This table contains 6 point defects in crystals that contain chlorine. Their maximum atomic spin moment and maximum gap near the Fermi level were computed with r2SCAN in VASP.

```json
[
  {"crystal": "K2PtCl4", "crystal structure": "P4/mmm", "defect": "S-doped, cell of 28 atoms", "max. spin moment of an atom (μB)": 0.4, "max. gap near the Fermi level (eV)": 1.0},
  {"crystal": "CsRbNi2Cl6", "crystal structure": "P-6m2", "defect": "Cl vacancy (site 2 of 2), cell of 29 atoms", "max. spin moment of an atom (μB)": 1.6, "max. gap near the Fermi level (eV)": 1.1},
  {"crystal": "Rb2PbCl6", "crystal structure": "Fm-3m", "defect": "Rb vacancy, cell of 35 atoms", "max. spin moment of an atom (μB)": 0.0, "max. gap near the Fermi level (eV)": 1.5},
  {"crystal": "Li6VCl8", "crystal structure": "Fm-3m", "defect": "Cl vacancy (6-fold site), cell of 29 atoms", "max. spin moment of an atom (μB)": 2.6, "max. gap near the Fermi level (eV)": 2.9},
  {"crystal": "BaClF", "crystal structure": "P4/nmm", "defect": "Ba interstitial, cell of 25 atoms", "max. spin moment of an atom (μB)": 0.2, "max. gap near the Fermi level (eV)": 4.0},
  {"crystal": "SrClF", "crystal structure": "P4/nmm", "defect": "12.5% O", "max. spin moment of an atom (μB)": 0.7, "max. gap near the Fermi level (eV)": 4.5}
]
```

The maximum gap near the Fermi level ranges from 1.0 eV for S-doped K2PtCl4 to 4.5 eV for SrClF with 12.5% O. In the present data, the maximum gap near the Fermi level and the maximum atomic spin moment are not related in any evident way.